Point defects in crystals that contain germanium: maximum shift of a host atom and maximum gap near the Fermi level

This table holds maximum shift of a host atom and maximum gap near the Fermi level of 13 point defects in crystals that contain germanium. Each value is an r2SCAN result from VASP.

```
crystal,crystal structure,defect,max. shift of a host atom (Å),max. gap near the Fermi level (eV)
Si3Ge2SnN8,C2,"Ge vacancy, cell of 27 atoms",0.35,1.20
GeSn3O8,Immm,"Sn vacancy (site 2 of 2), cell of 23 atoms",0.37,0.71
Si2GeN4,P2_1/m,"Ge vacancy, cell of 27 atoms",0.21,2.39
Hf2SiGeO8,I-4,"Hf vacancy (site 1 of 2), cell of 23 atoms",0.49,3.36
Si2Ge3SnN8,Imm2,"Sn-on-Si antisite, cell of 28 atoms",0.22,2.47
SiGeO4,Cmmm,"O vacancy (next to 1 Ge and 2 Si), cell of 23 atoms",0.69,3.72
Ge2TeSe,P3m1,"Ge vacancy (site 4 of 6), cell of 35 atoms",0.28,0.62
SiGeSn2O8,I-4,"O vacancy (next to 1 Ge), cell of 23 atoms",0.27,1.76
ZrSi4GeN8,I-4,"Ge-on-Si antisite, cell of 28 atoms",0.13,2.88
GeO2,I-42d,"He interstitial, cell of 25 atoms",0.05,4.53
MgGeCS,Pmm2,"S vacancy, cell of 31 atoms",0.22,0.90
HfGeSn2O8,Imm2,"O vacancy (site 2 of 4), cell of 35 atoms",0.36,1.91
ZnGeN2,R-3m,"Ge vacancy, cell of 27 atoms",0.23,1.49
```

Sorting by maximum shift of a host atom does not bring out any clear order in maximum gap near the Fermi level. The maximum gap near the Fermi level ranges from 0.62 eV for the Ge vacancy in Ge2TeSe to 4.53 eV for the He interstitial in GeO2.